Densities of states near the Fermi level of crystals that contain tellurium

The densities of states near the Fermi level of 7 crystals that contain tellurium are shown below. They were computed with GPAW 26.7.0 at the LDA level. The geometries come from an earlier relaxation with PBE+D3(BJ). The mean atomic mass is not a calculated result. It follows from the chemical formula.

```
crystal            mean atomic mass (u)  DOS within 0.2 eV of the Fermi level (states/eV per atom)
TiTe2 (CdI2 type)                   101                                                       0.47
Os2TeSe3 (P3m1)                     124                                                       0.76
NiTe2 (CdI2 type)                   105                                                       0.53
Sb2Te (P4/nmm)                      124                                                       0.52
LaLuTe6 (Amm2)                      135                                                       0.25
PtMoTeSe3 (P3m1)                    109                                                       0.56
HfTeS (P-6m2)                       113                                                       0.53
```

The lowest density of states near the Fermi level is found for LaLuTe6, with 0.25 states/eV per atom. The highest is found for Os2TeSe3, with 0.76 states/eV per atom. The density of states near the Fermi level does not follow the mean atomic mass in any clear way here.